Calculations with PBEsol in the unnamed code provide the maximum shift of a host atom and outward shift of the neighbours of 10 point defects in crystals that contain gallium, which are set out in the table below.

| crystal | crystal structure | defect | max. shift of a host atom (Å) | mean outward shift of neighbours (Å) |
|---|---|---|---|---|
| Ga3AlAs4 | P-43m | Ga-on-Al antisite, cell of 64 atoms | 0.00 | -0.003 |
| NaLiGa8 | C2/m | Ga vacancy (site 4 of 4), cell of 29 atoms | 0.52 | -0.183 |
| Al4GaAsP4 | R3m | Al vacancy (site 3 of 4), cell of 69 atoms | 0.17 | -0.144 |
| AlGa3In2N6 | P3m1 | N vacancy (site 3 of 6), cell of 47 atoms | 0.29 | -0.050 |
| Al2Ga2SbAs3 | Amm2 | As vacancy (site 2 of 2), cell of 47 atoms | 0.62 | -0.361 |
| Ga3Te2Se | – | Ga-on-Te antisite (site 1 of 4), sheet, cell of 36 atoms | 0.30 | 0.041 |
| GaInBiAs | R3m | As-on-Bi antisite, cell of 28 atoms | 0.20 | -0.198 |
| GaInCu2O4 | Pmma | Cu vacancy (site 2 of 2), cell of 31 atoms | 0.08 | 0.065 |
| TaGaCd2P4 | Pmm2 | Ta-on-Ga antisite, cell of 32 atoms | 0.08 | 0.002 |
| AlGa2SbAs2 | Imm2 | Sb vacancy, cell of 29 atoms | 0.62 | -0.507 |

Looking across the table, the outward shift of the neighbours is mostly smaller where the maximum shift of a host atom is larger, even if this does not hold for every pair of crystals. The comparison between the Ga-on-Te antisite in Ga3Te2Se and the Al vacancy in Al4GaAsP4 does not fit this picture. The maximum shift of a host atom of the Ga-on-Te antisite in Ga3Te2Se is 0.30 Å, larger than the 0.17 Å of the Al vacancy in Al4GaAsP4, but the outward shift of the neighbours of the Ga-on-Te antisite in Ga3Te2Se is larger, at 0.041 Å compared with -0.144 Å. The mean outward shift of the neighbours is -0.243 Å among the 5 crystals that contain arsenic and -0.025 Å among those that do not.